For 6 films that contain zinc, the electron affinity and minimum direct gap were calculated with PBEsol+D3(BJ) using Quantum ESPRESSO 7.5, and the results are collected in the following table. Before these calculations, the structures were relaxed with a different method, PBEsol.

\begin{tabular}{lrrrr}
\hline
crystal & crystal structure & film & electron affinity (eV) & minimum direct gap (eV) \\
\hline
ZnCdO2(11-20) & P3m1 & 10.1 Å & 5.11 & 0.7 \\
CsKZn2P2(11-20) & – & 8 Å, Cs at the surface & 1.79 & 1.3 \\
KZnP(11-20) & – & 8 Å, K at the surface & 2.42 & 1.4 \\
Zn2TeSe(110) & – & 8 Å, Te at the surface & 3.37 & 1.6 \\
ZnSe(110) & – & 8 Å, Se at the surface & 3.78 & 1.9 \\
Zn2SeS(11-20) & P3m1 & 7.8 Å & 3.59 & 2.4 \\
\hline
\end{tabular}

The minimum direct gap ranges from 0.7 eV for ZnCdO2(11-20) to 2.4 eV for Zn2SeS(11-20). Here the electron affinity varies without any evident dependence on the minimum direct gap.